**Change in volume per atom and distance to the site's neighbours for a set of point defects in crystals that contain tin**

The data set covers 17 point defects in crystals that contain tin. For each of them it gives the change in volume per atom and distance to the site's neighbours, calculated with LDA using SIESTA 5.4.2.

| crystal | crystal structure | defect | change in volume (%) | mean distance to neighbours (Å) |
|---|---|---|---|---|
| Li2Sn5 | P4/mbm | 5% Bi | 1.0 | 3.0762 |
| Mg6SnAs | Amm2 | 8.33% Ag | -2.9 | 3.0387 |
| CuPd2Sn | Pmmm | 12.5% Au | 1.6 | 2.8228 |
| PtSnS4 | P2/m | 6.25% As, −2.25% biaxial strain in the (001) plane | 0.6 | 2.6317 |
| Si5Ge4Sn | R3m | 25% Sb | 5.3 | 2.6125 |
| TiSn3Se2S6 | Cm | P-doped, cell of 24 atoms | 2.2 | 2.5390 |
| GeSnSe2 | Pmn2_1 | 12.5% Al | -1.9 | 2.4975 |
| Ge3Sn | R3m | 4.76% P | 0.1 | 2.4651 |
| BaSnO3 | cubic perovskite | 4.17% S | 3.5 | 2.2965 |
| Mg4GeSnO8 | P3m1 | Ag-doped, cell of 28 atoms | 2.6 | 2.2823 |
| GeSn3C2 | P3m1 | 8.33% B | 0.3 | 2.2609 |
| SnO2 | Cmmm | Bi-doped, +1% biaxial strain in the (110) plane, cell of 24 atoms | 1.6 | 2.1865 |
| HfSnO4 | Pmn2_1 | In-doped, cell of 24 atoms | 1.3 | 2.1371 |
| Ba2ZrSnO6 | P4/mmm | 8.33% N | 1.0 | 2.0810 |
| NbSnS2 | P6_3/mmc | 6.25% O | -0.9 | 2.0786 |
| Si2SnC3 | P3m1 | N-doped, cell of 24 atoms | -0.9 | 2.0409 |
| SnC | P3m1 | 16.7% N | 0.9 | 1.5193 |

The largest change in volume per atom in the table belongs to Si5Ge4Sn with 25% Sb, at 5.3 %, and the smallest to Mg6SnAs with 8.33% Ag, at -2.9 %. As far as this table goes, change in volume per atom does not follow distance to the site's neighbours in any clear way.